Computed band gap, mean nearest-neighbour distance, density and formation energy of crystals that contain oxygen

Listed here are 9 crystals that contain oxygen together with their band gap, mean nearest-neighbour distance, density and formation energy, each obtained from a PBE calculation in GPAW.

```
crystal                    band gap (eV)  mean nearest-neighbour distance (Å)  density (g/cm³)  formation energy (eV/atom)
ZrSiO4 (P-6m2)                     4.850                                 1.72             2.14                       -2.98
Ba2I2O (Ibam)                      3.090                                 2.98             4.81                       -2.28
La2TiPbO6 (R-3)                    2.166                                 2.13             6.79                       -2.77
SrTiO3 (P3m1)                      2.032                                 2.10             4.75                       -2.73
ZrMnO3 (R3c)                       1.966                                 2.07             5.25                       -2.54
InHgO (Cmme)                       0.000                                 2.26             7.75                       -0.13
PbSbO3 (cubic perovskite)          0.000                                 2.28             8.38                       -1.10
Cd3SiO (Pm-3m)                     0.000                                 2.49             6.54                        0.07
CsTeSeO6 (Imma)                    0.000                                 2.07             5.42                       -0.93
```

There is a broad tendency for the formation energy to move opposite to the band gap, so that a larger band gap mostly comes with a lower formation energy. Compare Ba2I2O with SrTiO3. The former has the larger band gap, 3.090 eV against 2.032 eV, but its formation energy is higher, -2.28 eV/atom against -2.73 eV/atom. As is usual for PBE, the calculated band gaps are expected to be smaller than measured ones.